### Band gap, lattice parameter b and density of crystals of space group Pmma

Below are band gap, lattice parameter b and density of 6 crystals of space group Pmma. We calculated them with the unnamed code at the r2SCAN level. Note on the mass column: these values come from the formulas, not from the calculations.

| crystal | mean atomic mass (u) | band gap (eV) | b (Å) | density (g/cm³) |
|---|---|---|---|---|
| Ni2PtRu3 | 103 | 0.00 | 3.765 | 13.215 |
| ZrSnO4 | 46 | 2.47 | 3.229 | 6.067 |
| Zr2TiSnO8 | 40 | 2.37 | 3.175 | 5.457 |
| ZrTiO4 | 34 | 2.21 | 3.125 | 4.809 |
| ZnAu | 131 | 0.00 | 3.064 | 13.956 |
| AgAu | 152 | 0.00 | 2.851 | 14.529 |

Among the entries, 3 contain oxygen. Their band gap averages 2.35 eV, while the other crystals average 0.00 eV. The band gap and the density tend to move in opposite directions. The tendency does not hold for ZrSnO4 compared with ZrTiO4. ZrSnO4 has the larger band gap, 2.47 eV against 2.21 eV. Its density of 6.067 g/cm³ is still higher than the 4.809 g/cm³ of ZrTiO4.